Crystals that contain bismuth and their mean nearest-neighbour distances

The table holds calculated mean nearest-neighbour distances. It covers 9 crystals that contain bismuth. The calculations used SevenNet-0 in SevenNet 0.13.0. The mean atomic mass is taken directly from the formula.

| crystal | structure | mean nearest-neighbour distance (Å) | mean atomic mass (u) |
|---|---|---|---|
| SrBi3 | Cu3Au type | 3.5864 | 178.6 |
| CdSiBi2 | I-42d | 2.7908 | 139.6 |
| Ga3InBiAs3 | Amm2 | 2.5417 | 94.7 |
| Pd3Bi2S2 | C2/m | 2.4698 | 114.5 |
| RbBiO2 | C2/c | 2.3100 | 81.6 |
| CsBiF6 | R-3 | 2.1969 | 57.0 |
| InBiO3 | C2/m | 2.1918 | 74.4 |
| K2BiSbF12 | Cmmm | 2.0674 | 39.8 |
| Li2NbBiO6 | Amm2 | 1.9445 | 41.2 |

Of all entries, SrBi3 has the largest mean nearest-neighbour distance: 3.5864 Å. At the other end is Li2NbBiO6, with 1.9445 Å. The mean atomic mass and the mean nearest-neighbour distance tend to rise together. A higher mean atomic mass usually comes with a larger mean nearest-neighbour distance. Compare Pd3Bi2S2 and Ga3InBiAs3. The mean atomic mass of Pd3Bi2S2 is higher: 114.5 u against 94.7 u. But its mean nearest-neighbour distance is smaller: 2.4698 Å against 2.5417 Å. These calculations do not show whether all of these crystals can be made. Some exist only on paper.